For 9 films with (010) faces, the density of states near the Fermi level and work function were calculated with LDA, using CP2K 2026.2. The results are collected in the following table. Before these calculations, the structures had been relaxed with a different method, PBE.

| crystal | crystal structure | film | DOS within 0.2 eV of the Fermi level (states/eV per atom) | work function (eV) |
|---|---|---|---|---|
| ZrGa2(010) | Cmmm | 19.5 Å | 0.37 | 4.2 |
| ZrTi5N6(010) | C2/m | 4.6 Å | 0.49 | 3.8 |
| CoNiB2(010) | Pmc2_1 | 7.8 Å | 0.60 | 5.3 |
| Mo2AsP(010) | Pmc2_1 | 12.8 Å | 0.61 | 3.8 |
| CuAgO2(010) | C2/m | 8.5 Å | 0.66 | 5.0 |
| Ni2SiGe(010) | Pmc2_1 | 5.7 Å | 0.66 | 4.5 |
| Zr2NiP(010) | P2_1/m | 7.3 Å | 0.93 | 3.9 |
| Zr3TiN2(010) | Amm2 | 7.7 Å | 0.93 | 3.7 |
| TiMo2(010) | Fmmm | 9.1 Å | 1.11 | 4.9 |

The largest work function in the table was that of CoNiB2(010), 5.3 eV, and the smallest was that of Zr3TiN2(010), 3.7 eV. Between the work function and the density of states near the Fermi level, no clear relation could be made out for these crystals. Splitting the table into the 4 crystals that contain zirconium and the rest gave mean values of the work function of 3.9 eV and 4.7 eV, respectively.